**Crystals that contain tungsten: mean nearest-neighbour distance and c-axis product of resistivity and mean free path**

For 9 crystals that contain tungsten, mean nearest-neighbour distance and c-axis product of resistivity and mean free path were computed at the PBEsol level with the unnamed plane-wave code, as listed below. The mean atomic mass is not a calculated result. It follows from the formula.

| crystal | mean nearest-neighbour distance (Å) | c-axis product of resistivity and mean free path (×10⁻¹⁶ Ω m²) | mean atomic mass (u) |
|---|---|---|---|
| NbW3 (P4/mmm) | 2.7528 | 8.9 | 161.11 |
| WSiC2 (P3m1) | 1.9295 | 17.8 | 58.99 |
| TiWSi (P3m1) | 2.5645 | 35.4 | 86.60 |
| HfWSi (P3m1) | 2.5466 | 33.9 | 130.14 |
| NbW2 (CdI2 type) | 2.7556 | 8.0 | 153.53 |
| ZrWSi (P3m1) | 2.5394 | 26.1 | 101.05 |
| Ti3Al2W (P4/mmm) | 2.7242 | 28.0 | 63.57 |
| NbW4 (R-3m) | 2.7380 | 8.3 | 165.65 |
| TiCuIrW (P4mm) | 2.6029 | 17.7 | 121.87 |

TiWSi has the largest c-axis product of resistivity and mean free path in the table, 35.4 ×10⁻¹⁶ Ω m², and NbW2 the smallest, 8.0 ×10⁻¹⁶ Ω m². A larger mean nearest-neighbour distance tends to go with a smaller c-axis product of resistivity and mean free path in this set. The trend breaks for TiWSi and WSiC2. Although the mean nearest-neighbour distance of TiWSi is larger, at 2.5645 Å against 1.9295 Å, its c-axis product of resistivity and mean free path of 35.4 ×10⁻¹⁶ Ω m² is larger than the 17.8 ×10⁻¹⁶ Ω m² of WSiC2. Averaged over the 3 crystals that contain niobium, the c-axis product of resistivity and mean free path is 8.4 ×10⁻¹⁶ Ω m². The remaining entries average 26.5 ×10⁻¹⁶ Ω m².